This table brings together 12 crystals of three elements and reports their densities of states near the Fermi level, which we compute with SCAN in VASP. All calculations start from structures that PBEsol had already relaxed. The formula alone determines the mean atomic mass, so this column is not a calculated result.

```
crystal,structure,mean atomic mass (u),DOS within 0.2 eV of the Fermi level (states/eV per atom)
Ni2PtRu3,Cmmm,103,1.50
MnCo2Ni5,Cmmm,58,0.80
Cr6CdGe,Pm-3,62,0.65
Fe2Co3Pt,Cmmm,81,0.64
ZrRuSi,P-62m,73,0.40
Ta4NbC5,R-3m,88,0.33
TiNiSi4,R-3m,36,0.32
ZnAlCd,P4mm,68,0.26
TaMoN,P4/nmm,97,0.26
CuAg2Sn,Pmn2_1,99,0.24
Ti4C3N,R-3m,30,0.19
Zn2SeS,R-3m,60,0.14
```

The density of states near the Fermi level and the mean atomic mass show no clear relation in this table. A mean density of states near the Fermi level of 0.87 states/eV per atom characterizes the 3 crystals that contain nickel, while the remaining crystals average 0.35 states/eV per atom.